**Worked example: band gap, ionisation energy and electron affinity of films with (001) faces**

The following table contains calculated values of band gap, ionisation energy and electron affinity for 9 films with (001) faces. The calculations were carried out in GPAW with HSE06@PBE. The structures were not relaxed in these calculations. They had already been relaxed with PBE.

| crystal | crystal structure | film | band gap (eV) | ionisation energy (eV) | electron affinity (eV) |
|---|---|---|---|---|---|
| GeSnO4(001) | P2_1/c | 9.9 Å | 2.024 | 8.9 | 6.833 |
| GeO2(001) | P4_32_12 | 7.3 Å | 3.719 | 9.5 | 5.769 |
| AgBr(001) | rock salt | 8.8 Å | 2.208 | 6.5 | 4.245 |
| CdAs(001) | Pbca | 12.2 Å | 0.866 | 4.9 | 3.998 |
| WPbO4(001) | I4_1/a | 12.2 Å | 4.628 | 8.2 | 3.597 |
| WSBr(001) | F-43m | 5.0 Å | 1.091 | 4.7 | 3.580 |
| PbCO3(001) | Pnma | 17.1 Å | 4.960 | 7.3 | 2.314 |
| PbF2(001) | Pnma | 15.7 Å | 5.646 | 7.6 | 1.926 |
| BaWO4(001) | I4_1/a | 12.9 Å | 6.273 | 8.1 | 1.867 |

- The smallest band gap in this set, 0.866 eV, belongs to CdAs(001), and the largest band gap, 6.273 eV, belongs to BaWO4(001).
- A larger electron affinity mostly goes with a smaller band gap in this table, but not in every case.
- An exception to this tendency is formed by GeO2(001) and WSBr(001). The electron affinity of GeO2(001) is larger (5.769 eV against 3.580 eV), yet its band gap (3.719 eV) is larger than that of WSBr(001) (1.091 eV).
- Another exception is seen when GeSnO4(001) is compared with CdAs(001). Although the electron affinity of GeSnO4(001) is larger (6.833 eV versus 3.998 eV), the band gap of GeSnO4(001) is larger, with 2.024 eV against 0.866 eV.
- If WPbO4(001) is compared with WSBr(001), almost equal values of electron affinity are found, 3.597 eV and 3.580 eV. The band gap is clearly different, though: 4.628 eV and 1.091 eV.